Crystals of space group R3: calculated band gap and mean nearest-neighbour distance

Here we give the band gap and mean nearest-neighbour distance for 8 crystals of space group R3. These are calculated values, obtained with PBE in CP2K 2026.2.

```
crystal     band gap (eV)  mean nearest-neighbour distance (Å)
NiIr3Si4            0.000                                 2.43
Ti3Nb3SnSb          0.000                                 2.71
Zr3Nb3SnSb          0.000                                 2.82
Mg2HfSiO6           4.840                                 1.90
Na2NbBiO6           0.789                                 2.09
Pd4Te3S5            0.000                                 2.52
Pt4Bi7Sb            0.000                                 2.80
Hf3Nb3SnSb          0.000                                 2.81
```

- Of all the crystals in the table, Zr3Nb3SnSb has the largest mean nearest-neighbour distance (2.82 Å) and Mg2HfSiO6 has the smallest mean nearest-neighbour distance (1.90 Å).
- Sorting the table by mean nearest-neighbour distance shows the band gap mostly decreasing as the mean nearest-neighbour distance increases.
- The mean nearest-neighbour distance shows no consistent direction down the group in Ti3Nb3SnSb 2.71 Å, Zr3Nb3SnSb 2.82 Å, Hf3Nb3SnSb 2.81 Å.